Table of ionisation energy, electron affinity and band gap for films that contain niobium

The table below covers 13 films that contain niobium. For each one it gives the ionisation energy, electron affinity and band gap as I computed them with r2SCAN in VASP. For the structures I used PBEsol relaxations done in advance, with a different method from the one used here.

| crystal | crystal structure | film | ionisation energy (eV) | electron affinity (eV) | band gap (eV) |
|---|---|---|---|---|---|
| NbVO4(010) | Pmma | 3.9 Å | 4.484 | 4.33 | 0.2 |
| LiNbO2(11-20) | P6_3/mmc | 5.8 Å | 2.736 | 2.55 | 0.2 |
| NbSi2C3(11-20) | P3m1 | 6.3 Å | 4.319 | 4.09 | 0.2 |
| Nb2Te3(010) | C2/m | 3.6 Å | 4.790 | 4.50 | 0.3 |
| NbSiC2(11-20) | P6_3mc | 6.4 Å | 4.224 | 3.55 | 0.7 |
| NbNO(010) | P2_1/c | 5.0 Å | 3.248 | 2.05 | 1.2 |
| Ba2YNbO6(110) | – | 9 Å, O at the surface | 5.496 | 2.74 | 2.8 |
| LaNbSi2O8(100) | I-4m2 | 6.9 Å | 7.494 | 4.60 | 2.9 |
| TaNbO5(010) | P2_1/m | 3.8 Å | 7.027 | 3.92 | 3.1 |
| NbInO4(001) | P2/c | 7.7 Å | 6.830 | 3.71 | 3.1 |
| YNbO4(001) | P2/c | 10.5 Å | 7.486 | 3.61 | 3.9 |
| NbAlO4(100) | C2/m | 5.8 Å | 7.933 | 3.78 | 4.2 |
| NbGaO4(001) | C2/m | 6.3 Å | 7.174 | 2.97 | 4.2 |

The ionisation energy and the band gap follow each other fairly well: a higher ionisation energy mostly means a larger band gap, with some exceptions. I'd point to NbVO4(010) and NbNO(010) as one exception. The ionisation energy is 4.484 eV for NbVO4(010) and 3.248 eV for NbNO(010), while the band gap is 0.2 eV for NbVO4(010) and 1.2 eV for NbNO(010), so the band gap of NbVO4(010) is smaller despite its higher ionisation energy. LaNbSi2O8(100) and NbGaO4(001) break the trend as well. LaNbSi2O8(100) has the higher ionisation energy of the two (7.494 eV vs. 7.174 eV), but its band gap of 2.9 eV is smaller than the 4.2 eV I get for NbGaO4(001).